Crystals of the WC type: lattice parameter c and Debye temperature

I calculated the lattice parameter c and Debye temperature of 6 crystals of the WC type with LDA, using Quantum ESPRESSO, and collected the results in the following table.

| crystal | c (Å) | elastic Debye temperature (K) |
|---|---|---|
| NbN | 2.8400 | 795 |
| NbC | 2.8415 | 560 |
| WN | 2.8568 | 528 |
| WP | 3.1738 | 483 |
| NbP | 3.3036 | 569 |
| NbAs | 3.4429 | 471 |

NbN came out with the highest Debye temperature, 795 K, and NbAs with the lowest Debye temperature, 471 K. Crystals with a larger lattice parameter c tended to have a lower Debye temperature. This did not hold for NbP and WN. The lattice parameter c of NbP was larger, 3.3036 Å against 2.8568 Å, yet its Debye temperature was higher, 569 K against 528 K. In the series NbN 795 K, NbP 569 K, NbAs 471 K, only one element changed, moving down a group of the periodic table, and the Debye temperature decreased at every step.